## Calculation of distance to the site's neighbours and change in volume per atom for point defects in crystals that contain gallium

Calculations were carried out with tblite at the GFN1-xTB level for 10 point defects in crystals that contain gallium. The distance to the site's neighbours and change in volume per atom obtained are listed below.

```
crystal	crystal structure	defect	mean distance to neighbours (Å)	change in volume (%)
Ga3InO6	Cm	16.7% Si	1.6602	2.51
Al2GaP3	Imm2	Si-doped, −2% biaxial strain in the (100) plane, cell of 30 atoms	2.2744	1.12
Ga3In2P5	Imm2	As-doped, cell of 30 atoms	2.4792	0.13
Al5GaAs2P4	P3m1	20% Zn	2.5467	2.37
GaInP2	P-4m2	Sn-doped, cell of 32 atoms	2.5670	-0.06
AlGaInP3	C222_1	Sn-doped, cell of 24 atoms	2.6007	0.57
GaP	I-4m2	6.25% Sn, +2.4% biaxial strain in the (001) plane	2.6246	0.87
GaAs	wurtzite	Cd-doped, cell of 36 atoms	2.6794	0.70
AlGa2As2P	Imm2	10% Pb, −1% biaxial strain in the (010) plane	2.7505	2.15
Al2GaIn3P6	P3m1	16.7% Sn	2.8168	3.24
```

Among the crystals listed, the change in volume per atom is largest for Al2GaIn3P6 with 16.7% Sn, at 3.24 %, and smallest for Sn-doped GaInP2, at -0.06 %. No systematic dependence of the change in volume per atom on the distance to the site's neighbours can be discerned from these data. For Al5GaAs2P4 with 20% Zn and Sn-doped GaInP2, the distance to the site's neighbours is nearly identical (2.5467 Å and 2.5670 Å), but the change in volume per atom differs markedly (2.37 % and -0.06 %).